Calculated maximum gap near the Fermi level and maximum atomic spin moment of phosphorus-doped crystals that contain sulfur

Each row of the table corresponds to one of 17 phosphorus-doped crystals that contain sulfur and gives its maximum gap near the Fermi level and maximum atomic spin moment. The values were calculated with PBE using VASP 6.6.1.

| crystal | crystal structure | defect | max. gap near the Fermi level (eV) | max. spin moment of an atom (μB) |
|---|---|---|---|---|
| Li8S3O | Pm-3m | P-doped, cell of 48 atoms | 2.43 | 0.275 |
| Li2S | Immm | P-doped, +3.6% biaxial strain in the (110) plane, cell of 48 atoms | 2.31 | 0.295 |
| Li4SeS | R-3m | P-doped, cell of 24 atoms | 2.22 | 0.280 |
| Mg2SeS | P3m1 | P-doped, cell of 36 atoms | 2.21 | 0.263 |
| Al2S3 | P6_1 | P-doped, cell of 30 atoms | 1.68 | 0.298 |
| CaS | R-3m | P-doped, +1.2% biaxial strain in the (111) plane, cell of 32 atoms | 1.65 | 0.291 |
| Sr4Se3S | R-3m | P-doped, cell of 32 atoms | 1.64 | 0.293 |
| CsLaS2 | R-3m | P-doped, cell of 28 atoms | 1.55 | 0.294 |
| Al2SeS | – | P-doped, sheet, cell of 36 atoms | 1.21 | 0.221 |
| S | P3_221 | P-doped, cell of 27 atoms | 0.90 | 0.306 |
| NaS2 | I-42d | P-doped, cell of 24 atoms | 0.83 | 0.256 |
| MgZnCd2S2O2 | Amm2 | P-doped, cell of 32 atoms | 0.67 | 0.208 |
| CrAgSeS | R3m | P-doped, cell of 28 atoms | 0.65 | 2.907 |
| Ca2ZrHfS6 | R3 | P-doped, cell of 30 atoms | 0.63 | 0.295 |
| NaS | P6_3/mmc | P-doped, cell of 32 atoms | 0.62 | 0.250 |
| In2CdS4 | spinel | P-doped, cell of 28 atoms | 0.55 | 0.231 |
| Sn2SeS3 | Imm2 | P-doped, cell of 24 atoms | 0.26 | 0.283 |

The maximum atomic spin moments do not follow the maximum gaps near the Fermi level in any clear way across this set. The maximum gap near the Fermi level is largest for P-doped Li8S3O, with 2.43 eV, and smallest for P-doped Sn2SeS3, with 0.26 eV. Averaged over the 3 crystals that contain lithium, the maximum gap near the Fermi level is 2.32 eV. For the remaining crystals the mean is 1.07 eV.